Calculated electron affinity and band gap of single layers

The data set covers 6 single layers. For each of them it gives the electron affinity and band gap, calculated with PW91 using PySCF. The geometries come from an earlier relaxation with PBE.

| crystal | electron affinity (eV) | band gap (eV) |
|---|---|---|
| In2NCl | 4.737 | 0.89 |
| MoTe2 | 3.867 | 1.06 |
| MoSe2 | 3.842 | 1.47 |
| MoS2 | 4.243 | 1.59 |
| Ga2NCl | 3.614 | 2.12 |
| Al2NCl | 2.848 | 2.52 |

Across the table, a smaller electron affinity is mostly found in crystals whose band gap is larger. Against this tendency, MoS2 has a larger band gap than MoTe2 (1.59 eV against 1.06 eV) but a larger electron affinity (4.243 eV against 3.867 eV). Of all entries, In2NCl has the largest electron affinity (4.737 eV) and Al2NCl the smallest (2.848 eV).